## Table of mean nearest-neighbour distance and formation energy for crystals that contain molybdenum

r2SCAN+rVV10 calculations in the unnamed code give the mean nearest-neighbour distance and formation energy of the 12 crystals that contain molybdenum listed here.

```
crystal            mean nearest-neighbour distance (Å)  formation energy (eV/atom)
ZnMoO4 (I4_1/a)                                 1.8289                      -1.945
InMoO4 (Cmmm)                                   1.9738                      -2.010
Ni6MoSi6 (P6/mmm)                               2.3530                      -0.467
NbMoS4 (Cm)                                     2.4220                      -1.171
Mo2Se3S (P-3m1)                                 2.4881                      -0.826
Ni4Mo (I4/m)                                    2.4989                      -0.041
Cr2WMoSi8 (P-1)                                 2.5149                      -0.333
W2Mo2Te5Se2S (Cm)                               2.5814                      -0.392
MoSe2 (Pa-3)                                    2.5932                      -0.356
Pt2Mo2Te7Se (Pm)                                2.6609                      -0.293
Pt4Mo (I4/m)                                    2.7355                      -0.284
MoSnTe4 (P-6m2)                                 2.8822                      -0.072
```

The mean nearest-neighbour distance ranges from 1.8289 Å for ZnMoO4 to 2.8822 Å for MoSnTe4. In most cases, the crystals with the larger mean nearest-neighbour distance also have the higher formation energy. One exception is MoSe2. Its mean nearest-neighbour distance is larger than that of Ni4Mo, 2.5932 Å against 2.4989 Å, but its formation energy is lower, -0.356 eV/atom against -0.041 eV/atom.